### Table: electron affinity, ionisation energy and minimum direct gap of films with (110) faces

Below are 6 films with (110) faces with their electron affinity, ionisation energy and minimum direct gap. All values were calculated with WC in GPAW. I should mention that the crystal structures were relaxed beforehand with HSE06, not with the method used here.

```
crystal	crystal structure	film	electron affinity (eV)	ionisation energy (eV)	minimum direct gap (eV)
ZnBeTe2(110)	I-42d	4.1 Å	2.87	5.618	2.75
Ga2GeTe(110)	I-42d	4.2 Å	3.80	4.984	1.28
SiN2(110)	Pa-3	6.3 Å	4.89	5.500	0.78
GaAlAs2(110)	I-42d	18.0 Å	4.25	5.118	1.26
AlInP2(110)	I-42d	6.0 Å	4.69	5.408	0.72
SrGeF6(110)	Fm-3m	8.9 Å	3.06	7.409	4.35
```

The table suggests that the electron affinity tends to be smaller in crystals whose minimum direct gap is larger, at least as a rule. SiN2(110) has a larger minimum direct gap than AlInP2(110) (0.78 eV against 0.72 eV), but its electron affinity, 4.89 eV, is larger than that of AlInP2(110), 4.69 eV. Of all the crystals here, SrGeF6(110) has the largest minimum direct gap (4.35 eV) and AlInP2(110) the smallest (0.72 eV).